Table of linear thermal expansion coefficient at 300 K, formation energy and heat capacity at 300 K for a set of crystals of three elements

For this screening we calculated the linear thermal expansion coefficient at 300 K, formation energy and heat capacity at 300 K of 12 crystals of three elements using PET-OMAD-S as implemented in UPET 0.3.1, and the results are collected in the table.

```
crystal   structure  linear thermal expansion at 300 K (×10⁻⁶/K)  formation energy (eV/atom)  isobaric heat capacity at 300 K (J/(K·mol of atoms))
Pd3PtAs8        R-3                                          9.2                     -0.3901                                                 23.59
LaPb3S4       Pm-3m                                         18.0                     -0.9387                                                 24.91
KYTe2          R-3m                                         19.6                     -1.4033                                                 24.99
MgZn3Te4      P-43m                                          6.7                     -0.4960                                                 23.97
ScGaN2           Cm                                          6.0                     -1.1516                                                 18.75
LiGa2Rh     Heusler                                         16.1                     -0.5680                                                 23.35
KZnSb        P4/nmm                                         30.6                     -0.3526                                                 25.37
Ga4Sb3P       P-43m                                          6.7                     -0.1555                                                 23.55
InB3P4        I-42m                                          3.0                     -0.1025                                                 17.76
Cd4SeS3          Cm                                          3.0                     -0.6126                                                 23.44
Mg2TeSe          Cm                                          3.4                     -1.0066                                                 23.33
ScTi2B6        R-3m                                          5.7                     -1.0516                                                 15.27
```

InB3P4 stands out with the highest formation energy in the table (-0.1025 eV/atom), and KYTe2 has the lowest formation energy (-1.4033 eV/atom). Sorting by heat capacity at 300 K leaves the formation energy without a clear pattern. Of all the crystals, 3 contain tellurium. Their mean formation energy is -0.9686 eV/atom, against -0.5915 eV/atom for the remaining ones. Take Ga4Sb3P and Mg2TeSe. Their heat capacity at 300 K is almost the same, 23.55 J/(K·mol of atoms) and 23.33 J/(K·mol of atoms), but the formation energy comes out clearly different, -0.1555 eV/atom and -1.0066 eV/atom.